Here are the minimum optical phonon frequency, formation energy, Poisson's ratio and Debye temperature I calculated for 12 crystals that contain nitrogen, using SevenNet-0+D3(BJ) as implemented in SevenNet 0.13.0.

| crystal | structure | min. optical phonon at Γ (cm⁻¹) | formation energy (eV/atom) | Poisson's ratio | elastic Debye temperature (K) |
|---|---|---|---|---|---|
| Sc4AlN5 | R-3m | 116.62 | -1.9467 | 0.29 | 784.1 |
| Mg4Si3GeN8 | P1 | 179.67 | -1.1952 | 0.28 | 754.4 |
| HfSi5N8 | F-43m | 179.53 | -1.1112 | 0.35 | 693.9 |
| YScN2 | P4/mmm | 190.23 | -1.9257 | 0.28 | 627.0 |
| Sc3AlIn2N6 | C2/m | 106.18 | -1.1966 | 0.30 | 591.5 |
| Ga2InN3 | Immm | -228.90 | -0.0784 | 0.31 | 517.8 |
| TiSiN2O | Cc | 136.18 | -1.7722 | 0.30 | 511.1 |
| ZrSiN2O | Cc | 109.54 | -1.8143 | 0.34 | 456.5 |
| Mg4Hf2SiSnN8 | P1 | 101.77 | -1.1645 | 0.32 | 448.6 |
| SiSnN2O | Cc | 106.62 | -1.0204 | 0.23 | 429.8 |
| HfSiN2O | Cc | 101.01 | -1.9324 | 0.34 | 389.8 |
| ZnSnN2 | P2_1/c | 72.21 | -0.0251 | 0.33 | 387.7 |

The minimum optical phonon frequency and the Debye temperature broadly go together here, so that a higher minimum optical phonon frequency usually comes with a higher Debye temperature. An example that does not follow the pattern is SiSnN2O, whose minimum optical phonon frequency of 106.62 cm⁻¹ exceeds the -228.90 cm⁻¹ of Ga2InN3, while the Debye temperature of SiSnN2O (429.8 K) is lower than that of Ga2InN3 (517.8 K). Sc4AlN5 comes out with the highest Debye temperature in the table (784.1 K), and ZnSnN2 with the lowest Debye temperature (387.7 K). Take TiSiN2O 511.1 K, ZrSiN2O 456.5 K, HfSiN2O 389.8 K, where one element moves down its group and the rest stay the same. The Debye temperature goes down at every step. Among the crystals that contain tin, of which there are 3, the mean Debye temperature comes to 422.0 K. The other crystals have a mean of 591.8 K. The phonon frequencies below follow the usual convention, so a negative value stands for an imaginary frequency. Any such value tells us the structure is not stable as it stands.